Using UPET and PET-MAD-S 1.6, the mean nearest-neighbour distance and density were calculated for 13 crystals that contain boron. The results are tabulated below. The mean atomic mass given in the table is derived from the composition alone.

| crystal | structure | mean nearest-neighbour distance (Å) | density (g/cm³) | mean atomic mass (u) |
|---|---|---|---|---|
| GaWB | Cmcm | 2.168 | 12.73 | 88.12 |
| AlGa2In2BAs6 | Cm | 2.363 | 5.21 | 71.37 |
| AlBSb2 | P3m1 | 2.413 | 4.97 | 70.33 |
| Rh5B4 | P6_3/mmc | 2.117 | 9.56 | 61.98 |
| ScTaB2 | Pmn2_1 | 2.131 | 8.58 | 61.88 |
| B4Sb3As | P-4m2 | 2.210 | 5.93 | 60.43 |
| GaBSbN | R3m | 1.846 | 5.92 | 54.08 |
| Al2B3As5 | C2 | 2.166 | 4.50 | 46.10 |
| GaBP2 | Pmc2_1 | 2.080 | 3.80 | 35.62 |
| Ga2BC2 | I4/mmm | 1.683 | 5.37 | 34.86 |
| CoNiB2 | Amm2 | 1.924 | 7.49 | 34.81 |
| FeB4 | Pnnm | 1.752 | 4.65 | 19.82 |
| B13N2 | R-3m | 1.596 | 2.61 | 11.24 |

In general, the mean atomic mass rises with the mean nearest-neighbour distance, though not in every case. One departure concerns AlBSb2 and GaWB. The mean nearest-neighbour distance is 2.413 Å for AlBSb2 and 2.168 Å for GaWB, while the mean atomic mass is 70.33 u and 88.12 u respectively, so the mean atomic mass of AlBSb2 is lower despite the larger mean nearest-neighbour distance. Of all entries, AlBSb2 shows the largest mean nearest-neighbour distance (2.413 Å). At the other end stands B13N2, with 1.596 Å.